## Crystals of three elements: density, volume per atom and electronic permittivity

We calculated the density, volume per atom and electronic permittivity for 8 crystals of three elements, using r2SCAN in the unnamed plane-wave code, and collected the results in the table that follows.

```
crystal,structure,density (g/cm³),volume per atom (Å³),electronic relative permittivity
ZrHf3O8,Amm2,9.371,11.14,4.816
Si2SnO6,C2,3.566,14.02,2.659
BaZrO3,cubic perovskite,6.176,14.87,4.483
Zn3BeTe4,P-43m,5.498,27.01,7.583
LiGaO2,R3m,4.195,10.75,3.380
Li2GeF6,P321,3.604,10.26,2.039
AlAgSe2,P6_3/mmc,5.244,23.18,7.040
BaSnO3,cubic perovskite,7.160,14.10,4.350
```

Of all the crystals here, the electronic permittivity is highest for Zn3BeTe4 (7.583) and lowest for Li2GeF6 (2.039). Looking across the table, a higher electronic permittivity tends to come with a larger volume per atom. The tendency does not hold for every pair. ZrHf3O8 has the higher electronic permittivity (4.816 against 4.350 for BaSnO3), yet its volume per atom of 11.14 Å³ is smaller than that of BaSnO3, at 14.10 Å³.